The following table gives the band gap, electron affinity and ionisation energy for 20 films that contain aluminium. Every entry is the result of a PBE calculation performed with SIESTA. The atomic positions and cell shapes are those obtained by an earlier relaxation with PBEsol.

```
crystal	crystal structure	film	band gap (eV)	electron affinity (eV)	ionisation energy (eV)
Al2O3(0001)	R-3c	8.7 Å	5.001	1.640	6.64
LaAlH6(11-20)	R-3m	16.1 Å	2.193	3.057	5.25
Al3InO6(0001)	–	9 Å, In at the surface	2.152	2.268	4.42
Al2GaIn2P5(11-20)	R3m	4.0 Å	2.034	3.558	5.59
Al4GeO8(001)	C2/m	15.1 Å	2.004	4.624	6.63
ScAlN2(11-20)	P3m1	5.0 Å	1.811	2.288	4.10
AlGaInAs3(11-20)	P3m1	4.1 Å	1.762	3.471	5.23
AlAs(11-20)	wurtzite	8.0 Å	1.725	3.705	5.43
GaAlAs2(010)	Pmc2_1	13.8 Å	1.374	3.652	5.03
InAlN2(11-20)	–	8 Å, In at the surface	1.111	4.041	5.15
AlGaAsP(010)	Pmc2_1	13.6 Å	1.049	3.956	5.01
Al4C3(11-20)	R-3m	8.3 Å	0.951	3.696	4.65
Sc3Al2N5(100)	C2/m	17.6 Å	0.868	2.859	3.73
AlAuO2(11-20)	R-3m	4.3 Å	0.863	3.847	4.71
Al4GaSb4P(11-20)	R3m	8.5 Å	0.766	3.980	4.75
Al2GaP2N(11-20)	P3m1	5.5 Å	0.612	4.590	5.20
Al2In3P5(11-20)	R3m	6.1 Å	0.600	4.721	5.32
Al3In2P5(100)	Imm2	6.0 Å	0.594	4.770	5.36
Al2SbP(11-20)	R3m	14.4 Å	0.311	4.300	4.61
AlCuTe2(11-20)	P3m1	6.4 Å	0.227	4.810	5.04
```

By and large, band gap and electron affinity run against each other in this table. I note an exception in Al4GeO8(001) and Sc3Al2N5(100). Although Al4GeO8(001) has a larger band gap (2.004 eV) than Sc3Al2N5(100) (0.868 eV), its electron affinity of 4.624 eV is larger than the 2.859 eV found for Sc3Al2N5(100). The 7 crystals that contain phosphorus have a mean electron affinity of 4.268 eV, the others one of 3.381 eV.